Table of Poisson's ratio and volume per atom for crystals of space group C222

Below, 7 crystals of space group C222 are listed together with their Poisson's ratio and volume per atom. All values were obtained from calculations with PET-MAD-S 1.6+D3(BJ) in UPET 0.3.1.

```
crystal     Poisson's ratio  volume per atom (Å³)
Al5InP6                0.27                 21.01
Cd10TeSe8S             0.37                 28.56
Mg6Te4SeS              0.34                 29.80
Hg6Te4SeS              0.38                 32.27
MgCdHgTe3              0.37                 34.10
Cd6Te4SeS              0.36                 31.76
Al6SbAs4P              0.26                 23.16
```

With 34.10 Å³, the volume per atom of MgCdHgTe3 is the largest in the table. That of Al5InP6, 21.01 Å³, is the smallest. A general tendency is observed for the volume per atom and the Poisson's ratio to rise together. The tendency is not followed by Cd6Te4SeS and Cd10TeSe8S. Although the volume per atom of Cd6Te4SeS is larger (31.76 Å³ against 28.56 Å³), its Poisson's ratio is lower than that of Cd10TeSe8S (0.36 against 0.37).